Computed band gap and mean nearest-neighbour distance for single layers

The table below lists the calculated band gap and mean nearest-neighbour distance of 9 single layers. All values were obtained with rSCAN in VASP 6.6.1.

| crystal | band gap (eV) | mean nearest-neighbour distance (Å) |
|---|---|---|
| BiSbTe3 | 0.96 | 3.068 |
| SnPbBr4 | 2.52 | 3.009 |
| BiSbSe3 | 0.89 | 2.864 |
| BiSbS3 | 1.08 | 2.738 |
| CuI | 2.59 | 2.649 |
| Cd2AsBr | 0.17 | 2.638 |
| AlSb | 1.21 | 2.553 |
| ZnCl2 | 5.36 | 2.460 |
| Si3C5 | 0.88 | 1.582 |

Sorting the crystals by mean nearest-neighbour distance brings no visible order to their band gap.